Below are the width of the top valence band, band gap and volume per atom of 10 crystals with the zinc-blende structure, obtained from r2SCAN calculations in the unnamed plane-wave code.

```
crystal  top valence band width (eV)  band gap (eV)  volume per atom (Å³)
BiB                              4.4            0.4                  20.7
KF                               0.2            5.8                  25.3
BeTe                             3.2            2.4                  22.6
CdTe                             2.1            1.2                  35.3
InAs                             2.8            0.1                  28.5
BaS                              0.7            3.1                  43.6
AlP                              2.9            1.9                  20.6
YP                               0.8            1.9                  31.1
BeSe                             3.3            3.1                  17.2
CuI                              1.6            1.7                  27.3
```

No crystal in the table exceeds BiB in width of the top valence band, at 4.4 eV, and none falls below KF, at 0.2 eV. Crystals with a larger volume per atom tend to have a smaller width of the top valence band. CdTe is an exception: its volume per atom is larger than that of KF (35.3 Å³ against 25.3 Å³), yet its width of the top valence band is larger (2.1 eV against 0.2 eV).